# Computed Young's modulus, bulk modulus and Poisson's ratio for crystals of space group Imm2

Here we collect Young's modulus, bulk modulus and Poisson's ratio of 14 crystals of space group Imm2, each value calculated with SevenNet-0+D3(BJ) using SevenNet.

```
crystal    Young's modulus (GPa)  bulk modulus (GPa)  Poisson's ratio
Mg2HgSeS2                     41                  52            0.369
Cd2HgSeS2                     28                  54            0.413
Mg5SeS4                       54                  55            0.337
WMo3Se2S6                     69                  58            0.299
Al5Sb4As                      52                  58            0.349
Mo2TeS3                       46                  59            0.369
Al2InP3                       84                  86            0.336
ZnCd2O3                       61                 111            0.408
AlInCu2O4                    119                 148            0.366
Hf2SiGeO8                    245                 212            0.307
TaNbP2                       212                 213            0.335
Ti2SiSnO8                    262                 220            0.301
Ti2SiGeO8                    297                 238            0.291
TaNbN2                       406                 340            0.301
```

The Young's modulus and the Poisson's ratio tend to move in opposite directions: a higher Young's modulus usually comes with a lower Poisson's ratio. Hf2SiGeO8 and WMo3Se2S6 do not fit the tendency. With the higher Young's modulus (245 GPa against 69 GPa), Hf2SiGeO8 still has the higher Poisson's ratio (0.307 against 0.299). Among these crystals, 3 contain silicon. Their Poisson's ratio averages 0.300, while the rest average 0.353. Some of these crystals exist only on paper, and calculations like these do not show which of them can be made.